**A comparison of mean nearest-neighbour distance and density across crystals that contain zinc**

Listed below are the mean nearest-neighbour distance and density of 19 crystals that contain zinc, each of them calculated at the PET-MAD-S 1.6+D3(BJ) level with UPET 0.3.1.

| crystal | mean nearest-neighbour distance (Å) | density (g/cm³) |
|---|---|---|
| ZnS (P6_3/mmc) | 2.24 | 3.7 |
| Sr4MgZnN4 (Cmmm) | 2.16 | 4.3 |
| MgZnO2 (P-4m2) | 1.96 | 4.3 |
| Zn8SeS7 (Pm) | 2.33 | 4.4 |
| Mg3Zn2CdO6 (Pm) | 1.98 | 4.6 |
| Cu2ZnSnS4 (I-4) | 2.31 | 4.7 |
| ZnCd5S6 (R3) | 2.44 | 4.7 |
| Zn3P2 (Ia-3) | 2.34 | 4.8 |
| ZnS (NiAs type) | 2.53 | 5.0 |
| ZnCdSeS (P3m1) | 2.44 | 5.1 |
| ZnSnAsP (I2_12_12_1) | 2.43 | 5.1 |
| Zn3SeS2 (C222) | 2.38 | 5.1 |
| Zn2TeS (P-4m2) | 2.43 | 5.1 |
| Zn5Se4S (R3m) | 2.40 | 5.2 |
| Zn2Cd2TeSe2S (P3m1) | 2.49 | 5.4 |
| Zn2InCuSe4 (I-42m) | 2.44 | 5.6 |
| ZnCd2Te3 (Cc) | 2.69 | 5.8 |
| ZnHgS2 (Cm) | 2.38 | 6.2 |
| ZnBi2Se4 (R-3m) | 2.77 | 7.4 |

Within this set, ZnBi2Se4 has the largest mean nearest-neighbour distance, at 2.77 Å, whereas MgZnO2 has the smallest mean nearest-neighbour distance, at 1.96 Å. On the whole, crystals with a higher density also tend to have a larger mean nearest-neighbour distance, although the tendency is not without exceptions. The comparison between ZnHgS2 and ZnS (NiAs type) does not fit this picture. The density of ZnHgS2 is 6.2 g/cm³, higher than the 5.0 g/cm³ of ZnS (NiAs type), but the mean nearest-neighbour distance of ZnHgS2 is smaller, at 2.38 Å compared with 2.53 Å.